**Calculated values of densities of states near the Fermi level for a set of crystals of four elements**

For this table we calculated the densities of states near the Fermi level of 12 crystals of four elements, using revPBE as implemented in FLEUR. The structures used here were relaxed beforehand with PBE. Mean atomic masses are taken from the formulas and are not part of the calculated output.

```
crystal            DOS within 0.2 eV of the Fermi level (states/eV per atom)  mean atomic mass (u)
Sr2TiRuO6 (I4/m)                                                        0.60                 42.02
ZrTi2MoN4 (R3m)                                                         0.47                 42.37
Sr2RuSnO6 (C2/m)                                                        0.50                 49.10
Sr2TaSnO6 (C2/m)                                                        0.22                 57.09
Nb2CrWN4 (P-3m1)                                                        0.36                 59.71
CrWMo2N4 (P-3m1)                                                        0.49                 60.47
Ni2PtRuSi4 (Pm)                                                         0.30                 65.73
Zr2HfCN2 (Immm)                                                         0.27                 66.83
NiPd2PtSi4 (Pm)                                                         0.28                 72.37
Hf2TiMoSi4 (Pmmm)                                                       0.60                 76.64
Co3NiPdPt (Pmm2)                                                        1.16                 89.50
PdPtSiGe (Pmc2_1)                                                       0.28                100.55
```

If you compare mean atomic mass with density of states near the Fermi level row by row, no consistent trend shows up. At the upper end of the density of states near the Fermi level range is Co3NiPdPt, with 1.16 states/eV per atom. At the lower end is Sr2TaSnO6, with 0.22 states/eV per atom.